The table lists the formation energy and volume per atom of 16 crystals that contain tin, calculated with r2SCAN in VASP 6.6.1.

```
crystal               formation energy (eV/atom)  volume per atom (Å³)
Cs2SnBr2Cl4 (I4/mmm)                      -1.710                  33.5
CuAgHgSnSe4 (I-4)                         -0.313                  26.4
Si9Sn7 (P3m1)                              0.253                  26.3
HfPtSn2Se8 (C2/m)                         -0.668                  26.0
SnSeS (Imma)                              -0.453                  25.4
Si2Sn (antifluorite)                       0.896                  23.1
Rb2SnPbF6 (P4/mmm)                        -2.609                  21.3
Ag3Au3Sn2 (P-6m2)                         -0.009                  19.0
NbAg5Sn2 (Pmm2)                            0.155                  19.0
InAg9AuSn (P4mm)                          -0.018                  18.2
Ni2CuAg3Sn2 (Pm)                           0.090                  15.9
Si3SnC2 (P321)                             0.312                  14.7
Sr2HfSnO6 (I4/m)                          -3.141                  13.4
Cu5Sn (R32)                                0.045                  13.2
ScAlSnPbO6 (R3)                           -2.515                  12.1
ZrSi4Ge2SnO16 (Cm)                        -2.501                   9.3
```

- The volume per atom ranges from 9.3 Å³ for ZrSi4Ge2SnO16 up to 33.5 Å³ for Cs2SnBr2Cl4.
- The table shows no clear relation between the formation energy and the volume per atom.
- For the 3 crystals that contain oxygen, the volume per atom averages 11.6 Å³. The rest average 21.7 Å³.